Listed below are 6 films with (010) faces that contain phosphorus together with their minimum direct gap and electron affinity. The values come from RPBE calculations performed in GPAW. All calculations start from structures relaxed with PBEsol.

```
crystal          crystal structure    film  minimum direct gap (eV)  electron affinity (eV)
AlInAsP(010)                    Cc   4.1 Å                     2.12                    3.36
GaIn2As2P(010)                  Cm   4.2 Å                     1.77                    3.42
AlIn2P3(010)                  Imm2  18.2 Å                     1.64                    3.88
AlGa3As2P2(010)                 Cm   7.9 Å                     1.61                    3.88
Ga4Sb2AsP(010)                  Cm   8.3 Å                     1.39                    3.69
Al5As2P3(010)                 Imm2   9.8 Å                     1.26                    4.55
```

The minimum direct gaps and electron affinities broadly run against each other: where the minimum direct gap is larger, the electron affinity is mostly smaller. A case that does not fit is the comparison of AlIn2P3(010) (minimum direct gap 1.64 eV, electron affinity 3.88 eV) with Ga4Sb2AsP(010) (minimum direct gap 1.39 eV, electron affinity 3.69 eV), where the larger minimum direct gap is accompanied by a larger electron affinity.

The 3 crystals that contain indium have a mean electron affinity of 3.55 eV, compared with 4.04 eV for the others. The electron affinity is largest for Al5As2P3(010) and smallest for AlInAsP(010), with values of 4.55 eV and 3.36 eV respectively.